Below you will find minimum direct gap, lattice parameter a and density of 8 crystals with the half-Heusler structure. The numbers come from AM05 calculations run in SIESTA. The average atomic mass needs no calculation of this kind, since the formula fixes it.

```
crystal	minimum direct gap (eV)	mean atomic mass (u)	a (Å)	density (g/cm³)
LiInSi	0.67	49.9	6.228	4.120
LiGaSi	1.33	34.9	5.870	3.439
HfPtGe	1.42	148.7	6.111	12.986
TiNiGe	1.47	59.7	5.584	6.835
TiPtSn	1.51	120.6	6.166	10.247
TiPtSi	1.76	90.3	5.841	9.032
TiCoSb	1.83	76.2	5.816	7.718
ZrNF	3.71	41.4	5.170	5.971
```

The lattice parameter a is largest for LiInSi, at 6.228 Å, and smallest for ZrNF, at 5.170 Å. Sorting by minimum direct gap mostly sorts by lattice parameter a in reverse: crystals with a larger minimum direct gap generally show a smaller lattice parameter a. The trend breaks for TiPtSn and LiGaSi. With 1.51 eV against 1.33 eV, the minimum direct gap of TiPtSn is larger, while its lattice parameter a of 6.166 Å is larger than the 5.870 Å of LiGaSi. TiPtSi and TiNiGe do not follow the trend either. The minimum direct gap of TiPtSi is larger (1.76 eV versus 1.47 eV), while its lattice parameter a is larger (5.841 Å versus 5.584 Å for TiNiGe).